## A table of net spin moment per atom, density of states near the Fermi level and work function for films that contain nickel

Below you will find 9 films that contain nickel, together with their net spin moment per atom, density of states near the Fermi level and work function. These numbers were calculated using SIESTA 5.4.2 and WC. A separate method, PBEsol, was used to relax the crystal structures before these calculations were run.

```
crystal         crystal structure                    film  net moment per atom (μB)  DOS within 0.2 eV of the Fermi level (states/eV per atom)  work function (eV)
FeCoNi(100)                  I4mm                   4.9 Å                      1.71                                                       1.23                 4.1
MnNi(110)               CsCl type                  16.3 Å                      2.18                                                       0.65                 4.5
Fe2CoNi(110)               P4/mmm                   8.1 Å                      1.99                                                       0.75                 4.7
MnNi3(111)                      –  8 Å, Ni at the surface                      1.27                                                       1.13                 4.8
CoNiPd2(110)                 Pmm2                   8.5 Å                      0.84                                                       1.19                 5.0
Ni3Pd(110)                   Pmmm                   4.1 Å                      0.63                                                       1.92                 5.0
CoNi2Cu(110)                 Pmm2                   6.0 Å                      0.77                                                       1.25                 5.1
Mn2Ni3Pd3(111)                  –  8 Å, Pd at the surface                      1.18                                                       1.04                 5.2
NiPt2(0001)             CdI2 type                   6.5 Å                      0.54                                                       1.45                 5.5
```

In most cases, a crystal whose density of states near the Fermi level is higher has a smaller net spin moment per atom. Compare FeCoNi(100) with Mn2Ni3Pd3(111). Although FeCoNi(100) has the higher density of states near the Fermi level of the two (1.23 states/eV per atom and 1.04 states/eV per atom), its net spin moment per atom of 1.71 μB is larger than the 1.18 μB of Mn2Ni3Pd3(111).